# Computed elastic constant C33, elastic constant C12 and elastic constant C13 for a set of crystals that contain cobalt

The 12 crystals that contain cobalt considered here were each calculated with MACE-MPA-0, using MACE, and their elastic constant C33, elastic constant C12 and elastic constant C13 are collected in the table.

```
crystal               C33 (GPa)  C12 (GPa)  C13 (GPa)
Al2Ga2CoAu (R-3m)         123.5       66.7         71
CoAg5Pd3Sn3 (P3m1)        138.0       79.4         61
Ti2CoCu (P4/mmm)          140.5      125.4        126
ZnCo2Sn (P4/mmm)          209.2      129.9        121
Co8Ag3Ir3 (P3m1)          276.4      164.4         92
TiFe2Co2Ni7 (P-4m2)       294.0      145.2        162
Co4Ni3Cu (P-4m2)          300.3      147.2        161
HfTa2NbCo6Ge2 (P3m1)      326.5      136.0        124
Co4NiSi10 (R-3m)          328.0      141.5        118
Co10NiCu (P3m1)           370.9      151.6        103
FeCoNi2 (R3m)             375.6      147.4         89
CoIrRu2 (P-6m2)           545.9      213.9        179
```

The data suggest a general tendency: where the elastic constant C12 is higher, the elastic constant C33 is usually higher too. Co8Ag3Ir3 and Co4NiSi10 go against this tendency. Co8Ag3Ir3 has the higher elastic constant C12 of the two (164.4 GPa against 141.5 GPa). Yet its elastic constant C33 is lower: 276.4 GPa against 328.0 GPa. Another departure is seen for TiFe2Co2Ni7 relative to HfTa2NbCo6Ge2, where a higher elastic constant C12 of 145.2 GPa, against 136.0 GPa, is accompanied by an elastic constant C33 that is lower (294.0 GPa as opposed to 326.5 GPa for HfTa2NbCo6Ge2).